Minimum optical phonon frequency and band gap of crystals that contain carbon

We used the unnamed code with r2SCAN to calculate the minimum optical phonon frequency and band gap of 7 crystals that contain carbon. The table shows the values.

\begin{tabular}{lrrr}
\hline
crystal & structure & min. optical phonon at Γ (cm⁻¹) & band gap (eV) \\
\hline
TiSiC2 & P-4m2 & 274.95 & 0.820 \\
SiGe2C3 & P3m1 & 147.16 & 1.752 \\
ZrSiC2 & P-4m2 & 236.46 & 0.000 \\
MgC2 & rutile & -109.68 & 2.905 \\
GeC & P6\_3mc & 122.37 & 2.432 \\
CaZnC2O6 & R-3 & 132.78 & 4.796 \\
HfSiC2 & P-4m2 & 227.63 & 0.000 \\
\hline
\end{tabular}

The 4 crystals that contain silicon have a mean band gap of 0.643 eV. The others have a mean of 3.378 eV. In general, a larger band gap goes with a lower minimum optical phonon frequency, with some exceptions. For TiSiC2 and HfSiC2 the order is not as expected. TiSiC2 has a larger band gap (0.820 eV against 0.000 eV) and a higher minimum optical phonon frequency (274.95 cm⁻¹ against 227.63 cm⁻¹).

We report imaginary phonon frequencies as negative values. Their presence indicates that the structure does not remain stable in this form.